**Table of work function and density of states near the Fermi level for films with (11-20) faces**

This table covers 7 films with (11-20) faces. Their work function and density of states near the Fermi level were obtained from calculations with LDA in GPAW 26.7.0. Before these calculations, the structures had been relaxed using PBE.

\begin{tabular}{lrrrr}
\hline
crystal & crystal structure & film & work function (eV) & DOS within 0.2 eV of the Fermi level (states/eV per atom) \\
\hline
Bi(11-20) & R-3m & 4.6 Å & 4.080 & 0.320 \\
SrAlGe(11-20) & P-6m2 & 10.8 Å & 3.899 & 0.429 \\
Na6SiTe(11-20) & P-6m2 & 8.0 Å & 3.065 & 0.449 \\
PdTe(11-20) & NiAs type & 6.3 Å & 5.029 & 0.455 \\
Ni2AsI(11-20) & – & 8 Å, I at the surface & 4.897 & 0.626 \\
CoAg(11-20) & WC type & 8.1 Å & 4.531 & 1.112 \\
FeCo(11-20) & R-3m & 8.9 Å & 3.833 & 1.317 \\
\hline
\end{tabular}

- The work function ranges from 3.065 eV for Na6SiTe(11-20) to 5.029 eV for PdTe(11-20).
- Knowing the work function of one of these crystals gives little indication of its density of states near the Fermi level.
- Although their work function is almost equal (3.899 eV for SrAlGe(11-20), 3.833 eV for FeCo(11-20)), the two crystals differ markedly in density of states near the Fermi level, with 0.429 states/eV per atom and 1.317 states/eV per atom.